# Crystals of space group P4mm: elastic constant C44 and minimum optical phonon frequency

This table gathers calculated elastic constant C44 and minimum optical phonon frequency for 14 crystals of space group P4mm. The calculations were done in SevenNet with SevenNet-l3i5.

| crystal | C44 (GPa) | min. optical phonon at Γ (cm⁻¹) |
|---|---|---|
| MnCdFePb | 23.1 | 65.60 |
| Mn2Cu2BiAs | 18.0 | 56.16 |
| LaCeTa2Te2 | 1.9 | 27.72 |
| Al3NiIrRu | 57.5 | 78.27 |
| CdFeIrPb | 18.6 | 74.55 |
| CrInFeCu | 79.1 | 135.11 |
| Ti2Al5Co2Rh5 | 89.0 | 50.33 |
| PdRu2Si3 | 68.0 | 51.70 |
| AlAgPtIr | 37.3 | 65.14 |
| CoNiPtRu3 | 102.7 | 65.85 |
| Fe3NiPtRu | 92.5 | 92.45 |
| Ti2Al5Cu2Rh5 | 69.5 | 43.91 |
| Ti2Al5Ni2Rh5 | 74.8 | 43.92 |
| Co2PdPt | 97.1 | 34.44 |

The elastic constant C44 does not follow the minimum optical phonon frequency in any obvious direction for this set. Of the crystals in the table, CoNiPtRu3 has the highest elastic constant C44, at 102.7 GPa, and LaCeTa2Te2 has the lowest elastic constant C44, at 1.9 GPa. The 3 crystals that contain cobalt have a mean elastic constant C44 of 96.3 GPa, the others one of 49.1 GPa.